The table below lists the transverse speed of sound and Poisson's ratio of 12 crystals of three elements, all calculated with SevenNet-0 in SevenNet.

```
crystal           structure  transverse speed of sound (km/s)  Poisson's ratio
NbWMo2              Heusler                              1.86             0.42
Hg2SeS                P-4m2                              1.14             0.40
Hf2TiN2                 R3m                              2.12             0.37
CoIrSi2              Pmn2_1                              2.30             0.36
Fe2CoPt                Pmmm                              2.04             0.34
TaHgO3     cubic perovskite                              2.37             0.34
LuAsS4             I4_1/amd                              1.92             0.33
Ca4Li5Al3              P2/m                              2.79             0.30
GeSn2N4                 R3m                              3.30             0.30
TaNb5N6                Imm2                              4.09             0.30
Rb2Sn2O5             P4/mmm                              2.68             0.29
Ca3InO                Pm-3m                              2.89             0.25
```

Looking down the transverse speed of sound column, the largest value belongs to TaNb5N6 (4.09 km/s) and the smallest to Hg2SeS (1.14 km/s). On the whole, crystals with a higher transverse speed of sound have a lower Poisson's ratio, though not every pair follows this.

Not all crystals follow this pattern. The transverse speed of sound is higher for CoIrSi2 (2.30 km/s) than for LuAsS4 (1.92 km/s), whereas the Poisson's ratio of CoIrSi2 (0.36) is higher than that of LuAsS4 (0.33). The mean transverse speed of sound is 3.17 km/s among the 3 crystals that contain nitrogen, compared with 2.22 km/s among the rest.